This table contains calculated values of formation energy and maximum zone-centre phonon frequency without LO shift for 15 crystals that contain zinc. The calculations used SevenNet-0+D3(BJ) and were carried out in SevenNet 0.13.0.

| crystal | structure | formation energy (eV/atom) | max. phonon at Γ, no LO shift (cm⁻¹) |
|---|---|---|---|
| TaZnSbO6 | F-43m | -1.6953 | 969.2 |
| MgZnAl4O8 | F-43m | -2.9147 | 747.5 |
| MgZnGa4O8 | F-43m | -2.0611 | 677.9 |
| Zn2SiSnO6 | R3 | -1.8965 | 675.4 |
| MgHf2ZnO6 | R3 | -2.9886 | 646.8 |
| Zn2GeSnO6 | R3 | -1.6390 | 622.0 |
| MgSc4ZnO8 | F-43m | -3.2002 | 612.7 |
| MgZnSn2O6 | R3 | -1.9365 | 601.9 |
| MgZnIn4O8 | F-43m | -1.7943 | 577.2 |
| Zn2HgO3 | R3 | -1.0275 | 518.2 |
| Zn2Cd3Sn3O8 | C2 | -1.1854 | 499.7 |
| ZnSnO2 | I4mm | -1.2936 | 463.6 |
| Mg2ZnCdS4 | P3m1 | -1.1208 | 359.9 |
| Sr2ZnBiP | P2_1/m | -0.8320 | 359.7 |
| ZnHg2Se3 | C2 | -0.2943 | 218.6 |

Of all entries, TaZnSbO6 has the highest maximum zone-centre phonon frequency without LO shift, 969.2 cm⁻¹, and ZnHg2Se3 the lowest, 218.6 cm⁻¹. In general, where the formation energy is higher, the maximum zone-centre phonon frequency without LO shift is lower. Compare TaZnSbO6 (formation energy -1.6953 eV/atom, maximum zone-centre phonon frequency without LO shift 969.2 cm⁻¹) with MgSc4ZnO8 (formation energy -3.2002 eV/atom, maximum zone-centre phonon frequency without LO shift 612.7 cm⁻¹). Here the crystal with the higher formation energy has the higher maximum zone-centre phonon frequency without LO shift. Of the crystals in the table, 12 contain oxygen. Their mean maximum zone-centre phonon frequency without LO shift is 634.3 cm⁻¹, compared with 312.7 cm⁻¹ for the others.